Work function, density of states near the Fermi level and surface energy in films that contain carbon

The table lists the work function, density of states near the Fermi level and surface energy of 11 films that contain carbon, all calculated with PBEsol in VASP.

| crystal | crystal structure | film | work function (eV) | DOS within 0.2 eV of the Fermi level (states/eV per atom) | surface energy (J/m²) |
|---|---|---|---|---|---|
| Si6SnC(11-20) | R3m | 7.5 Å | 4.52 | 0.210 | 0.9 |
| Si4C(010) | C2/m | 7.0 Å | 4.64 | 0.161 | 1.1 |
| TiVC2(110) | P4/mmm | 6.3 Å | 3.96 | 0.281 | 1.5 |
| Ta2NbC3(001) | I4/mmm | 13.3 Å | 3.80 | 0.299 | 1.7 |
| Zr2TaC3(001) | I4/mmm | 13.8 Å | 3.38 | 0.192 | 1.7 |
| ZrHf2CN2(110) | I4mm | 6.8 Å | 2.70 | 0.220 | 1.8 |
| TiTa2C3(100) | C2/m | 19.8 Å | 3.73 | 0.333 | 1.9 |
| TiMoC2(11-20) | P-6m2 | 3.6 Å | 4.09 | 0.650 | 2.3 |
| ZrNbCN(11-20) | R3m | 9.6 Å | 3.27 | 0.313 | 2.9 |
| Nb2V2CN3(100) | Imm2 | 5.7 Å | 4.08 | 0.723 | 3.1 |
| Zr4CN3(010) | C2/m | 4.9 Å | 3.11 | 0.466 | 3.2 |

Where the surface energy is higher, the density of states near the Fermi level tends to be higher too. The tendency fails for Zr2TaC3(001) against TiVC2(110): the surface energy of Zr2TaC3(001) is higher (1.7 J/m² versus 1.5 J/m²), and still its density of states near the Fermi level is lower (0.192 states/eV per atom versus 0.281 states/eV per atom). Of all entries, Nb2V2CN3(100) shows the highest density of states near the Fermi level (0.723 states/eV per atom), while Si4C(010) shows the lowest density of states near the Fermi level (0.161 states/eV per atom).